## Values of mean nearest-neighbour distance and density for a set of crystals that contain rhenium

The table below contains 7 crystals that contain rhenium, together with their mean nearest-neighbour distance and density as calculated in UPET with PET-OMat-S+D3(BJ). The mean atomic mass is listed for reference. It was not computed. It is fixed by the formula.

```
crystal,mean nearest-neighbour distance (Å),density (g/cm³),mean atomic mass (u)
BaReH9 (P6_3/mmc),1.788,5.00,30.2
CsReN2F2 (C2/c),2.014,5.52,64.2
MnReS4 (P-1),2.281,6.12,61.6
ReSeS (P-1),2.417,8.59,99.1
Re3Te2Se2Br (P-1),2.574,8.74,131.5
Re2MoSe4 (P1),2.526,9.03,112.0
ReTeS (F-43m),2.496,9.16,115.3
```

Which crystal has the largest mean nearest-neighbour distance? It is Re3Te2Se2Br, at 2.574 Å. The smallest belongs to BaReH9, at 1.788 Å. A rough rule holds in this set. A larger mean nearest-neighbour distance tends to come with a higher mean atomic mass. Treat it as a tendency only. Here is a case that breaks the rule. MnReS4 has a mean nearest-neighbour distance of 2.281 Å, CsReN2F2 one of 2.014 Å. So the mean nearest-neighbour distance is larger for MnReS4. Its mean atomic mass is 61.6 u, though, and that is lower than 64.2 u for CsReN2F2.